Listed here are 9 crystals that contain silicon together with their volume per atom, minimum optical phonon frequency and formation energy, as calculated in UPET at the PET-OMat-S level.

```
crystal              volume per atom (Å³)  min. optical phonon at Γ (cm⁻¹)  formation energy (eV/atom)
W2MoSi6 (C2/m)                     13.643                            121.6                       −0.38
BaTaInSi2 (Cmmm)                   23.547                            −38.6                       −0.02
Ta4V6SiPb (P-3m1)                  15.679                             73.0                       −0.08
GeSiC2 (R3m)                       11.314                            204.1                        0.07
V4Si7Ge (C2)                       13.078                            132.6                       −0.43
ZrWSiN (R3m)                       14.467                            115.8                       −0.44
TiCoNi2Si4 (Pm)                    12.852                             85.0                       −0.39
NbV3Si3Ge (Pm)                     14.355                             98.0                       −0.27
Ti2NiIrSi2 (P2_1/m)                13.955                             95.7                       −0.90
```

- In terms of volume per atom, BaTaInSi2 comes top with 23.547 Å³ and GeSiC2 bottom with 11.314 Å³.
- Crystals with a larger volume per atom generally have a lower minimum optical phonon frequency, though not without exception.
- ZrWSiN does not follow this pattern: its volume per atom is larger than that of TiCoNi2Si4 (14.467 Å³ against 12.852 Å³), yet its minimum optical phonon frequency is higher (115.8 cm⁻¹ against 85.0 cm⁻¹).

Convention used here: a negative phonon frequency is an imaginary one. A structure with such a frequency is not stable in this form.